The table covers 11 crystals of three elements. Its columns give the elastic constant C11 and lattice thermal conductivity at 300 K. Every value comes from a calculation with PBEsol in Quantum ESPRESSO.

| crystal | C11 (GPa) | lattice thermal conductivity at 300 K (W/(m K)) |
|---|---|---|
| TiSiC2 (R3m) | 350 | 106.2 |
| LiBO2 (I-42d) | 327 | 33.0 |
| CuRhO2 (R-3m) | 235 | 64.1 |
| MgZn2O3 (I-4m2) | 215 | 30.8 |
| AlBP2 (P3m1) | 201 | 56.6 |
| AlInP2 (P-4m2) | 137 | 35.0 |
| Ca3SbN (Pm-3m) | 135 | 6.4 |
| MgCdSe2 (R-3m) | 118 | 1.7 |
| K2MgF4 (I4/mmm) | 101 | 3.1 |
| LiMgAs (half-Heusler) | 96 | 9.6 |
| MgCdS2 (P3m1) | 85 | 12.2 |

Crystals with a higher lattice thermal conductivity at 300 K mostly have a higher elastic constant C11 as well. MgCdS2 is an exception. Its lattice thermal conductivity at 300 K is higher than that of MgCdSe2, 12.2 W/(m K) against 1.7 W/(m K). Yet its elastic constant C11 is lower, 85 GPa against 118 GPa.